Below are effective hole mass, effective electron mass and band gap of 14 crystals that contain magnesium. They come from WC calculations run in SIESTA 5.4.2. Before these calculations, the structures had been relaxed with PBE. The mean atomic mass is not a result of the calculations. It follows from the formula.

```
crystal                hole mass (mₑ)  electron mass (mₑ)  band gap (eV)  mean atomic mass (u)
MgCd2Te2Se (P3m1)                 0.2                0.09            0.8                 97.22
MgZnCd2Se4 (I-4)                  0.3                0.10            1.1                 78.80
MgCd4TeS4 (I-4m2)                 0.6                0.11            0.6                 72.98
MgZn3Se4 (P3m1)                   0.3                0.11            1.4                 67.04
Mg6ZnSe7 (R-3m)                   0.7                0.31            1.1                 54.57
Mg3TeSeS (P3m1)                   0.5                0.20            1.4                 51.92
CaMgGe (half-Heusler)             1.0                0.36            0.9                 45.67
MgZn2CdO4 (P3m1)                  0.5                0.14            0.5                 41.43
MgZn7O8 (Pm)                      0.5                0.17            1.1                 38.12
Mg2ZnCdO4 (P4mm)                  0.7                0.23            0.5                 36.30
Mg2SiSnN4 (I-4)                   1.1                0.25            2.1                 31.43
Mg6ZnS7 (R-3m)                    0.9                0.39            1.9                 31.12
MgMn2O4 (Fddd)                    3.5                0.98            1.0                 28.31
Mg6ZnO7 (R-3m)                    1.7                0.39            3.3                 23.09
```

For the effective hole mass, MgCd2Te2Se marks the low end of the table and MgMn2O4 the high end. On the whole, the effective electron mass follows the effective hole mass upward.

MgCd4TeS4 and Mg3TeSeS go against the tendency. The effective hole mass is larger for MgCd4TeS4, at 0.6 mₑ against 0.5 mₑ. Its effective electron mass is still smaller, at 0.11 mₑ against 0.20 mₑ. The mean effective hole mass is 0.4 mₑ among the 5 crystals that contain selenium. It is 1.2 mₑ among the others. The effective hole mass decreases steadily along Mg6ZnO7 1.7 mₑ, Mg6ZnS7 0.9 mₑ, Mg6ZnSe7 0.7 mₑ. Only one element changes, going down its group.